## Table of mean nearest-neighbour distance and density for crystals of space group F-43m

For 15 crystals of space group F-43m we calculated the mean nearest-neighbour distance and density with revTPSS, using VASP, and the results are collected in the following table. The mean atomic mass in the table is not a result of the calculations. It follows directly from the formula.

```json
[
  {"crystal": "Ag2HgBi", "mean nearest-neighbour distance (Å)": 3.0376, "mean atomic mass (u)": 156.33, "density (g/cm³)": 12.03},
  {"crystal": "Ag2HgSn", "mean nearest-neighbour distance (Å)": 2.9686, "mean atomic mass (u)": 133.76, "density (g/cm³)": 11.03},
  {"crystal": "Ag2HgGe", "mean nearest-neighbour distance (Å)": 2.8859, "mean atomic mass (u)": 122.24, "density (g/cm³)": 10.97},
  {"crystal": "Ag2HgSi", "mean nearest-neighbour distance (Å)": 2.8508, "mean atomic mass (u)": 111.10, "density (g/cm³)": 10.34},
  {"crystal": "Fe2CoSn", "mean nearest-neighbour distance (Å)": 2.5518, "mean atomic mass (u)": 72.33, "density (g/cm³)": 9.39},
  {"crystal": "TiTaAlMo", "mean nearest-neighbour distance (Å)": 2.7551, "mean atomic mass (u)": 87.94, "density (g/cm³)": 9.07},
  {"crystal": "GaFe2Co", "mean nearest-neighbour distance (Å)": 2.4440, "mean atomic mass (u)": 60.09, "density (g/cm³)": 8.88},
  {"crystal": "Li2InPt", "mean nearest-neighbour distance (Å)": 2.7217, "mean atomic mass (u)": 80.95, "density (g/cm³)": 8.66},
  {"crystal": "Li2InAu", "mean nearest-neighbour distance (Å)": 2.7821, "mean atomic mass (u)": 81.42, "density (g/cm³)": 8.16},
  {"crystal": "Fe2CoSi", "mean nearest-neighbour distance (Å)": 2.3994, "mean atomic mass (u)": 49.68, "density (g/cm³)": 7.76},
  {"crystal": "TiNbAlMo", "mean nearest-neighbour distance (Å)": 2.7579, "mean atomic mass (u)": 65.93, "density (g/cm³)": 6.78},
  {"crystal": "Li2InRh", "mean nearest-neighbour distance (Å)": 2.6970, "mean atomic mass (u)": 57.90, "density (g/cm³)": 6.37},
  {"crystal": "KNaTaNbO6", "mean nearest-neighbour distance (Å)": 2.1599, "mean atomic mass (u)": 43.19, "density (g/cm³)": 5.65},
  {"crystal": "KNaNbBiO6", "mean nearest-neighbour distance (Å)": 2.1917, "mean atomic mass (u)": 46.00, "density (g/cm³)": 5.53},
  {"crystal": "CsRbPtI6", "mean nearest-neighbour distance (Å)": 2.9918, "mean atomic mass (u)": 130.54, "density (g/cm³)": 5.15}
]
```

As a rule of thumb for this table, the mean atomic mass is higher in crystals whose density is higher. The tendency does not hold everywhere. Compare GaFe2Co and CsRbPtI6: the density is 8.88 g/cm³ for GaFe2Co and 5.15 g/cm³ for CsRbPtI6, while the mean atomic mass is 60.09 u for GaFe2Co and 130.54 u for CsRbPtI6, so the mean atomic mass of GaFe2Co is lower. Although the atoms of CsRbPtI6 are heavier, it is the less dense of the two because they take up more room, with a volume per atom of 42.1 Å³ against 11.2 Å³ for GaFe2Co. Density is the mean atomic mass divided by the volume per atom, so the extra room outweighs the extra mass. Of the crystals in the table, Ag2HgBi has the highest density, at 12.03 g/cm³, and CsRbPtI6 has the lowest density, at 5.15 g/cm³.